Using PBEsol in SIESTA, we obtained the defect formation energy and gap between filled and empty levels of 12 point defects in crystals that contain lead. The table shows them.

| crystal | crystal structure | defect | defect formation energy (eV) | gap between filled and empty levels (eV) |
|---|---|---|---|---|
| SnPbSe2 | Cm | Sn vacancy (site 1 of 3), cell of 23 atoms | 1.347 | 0.00 |
| PbCl2 | fluorite | Cu interstitial, cell of 25 atoms | 2.705 | 0.22 |
| PbClF | Pmmn | Cl vacancy, −2% biaxial strain in the (100) plane, cell of 23 atoms | 4.083 | 0.17 |
| Pb2SeS | R-3m | Pb vacancy, cell of 27 atoms | 2.543 | 0.00 |
| SnPbTeSe | R3m | Pb-on-Sn antisite, cell of 28 atoms | -0.174 | 0.26 |
| WMoPb2O8 | I-4 | Pb vacancy (site 1 of 2), cell of 23 atoms | 5.557 | 0.39 |
| PbS | rock salt | F interstitial, cell of 33 atoms | -1.948 | 0.00 |
| Pb5SeS4 | R-3m | S interstitial, cell of 31 atoms | 1.506 | 0.41 |
| Mg3Pb2As2O2 | I4/mmm | Mg interstitial, cell of 37 atoms | 2.252 | 0.44 |
| SnPbO3 | R3c | Pb-on-Sn antisite, cell of 30 atoms | 2.761 | 1.14 |
| BaZr2PbO6 | Amm2 | Pb interstitial, cell of 31 atoms | 5.530 | 0.14 |
| BaTi2PbO6 | P4mm | Pb interstitial, cell of 31 atoms | 7.942 | 0.00 |

Defect formation energy and gap between filled and empty levels vary without a clear pattern across the table. The mean defect formation energy is 4.808 eV among the 5 crystals that contain oxygen and 1.437 eV among the remaining ones. Neutral defects are assumed throughout. Energies refer to the pure elements as the source and sink of atoms.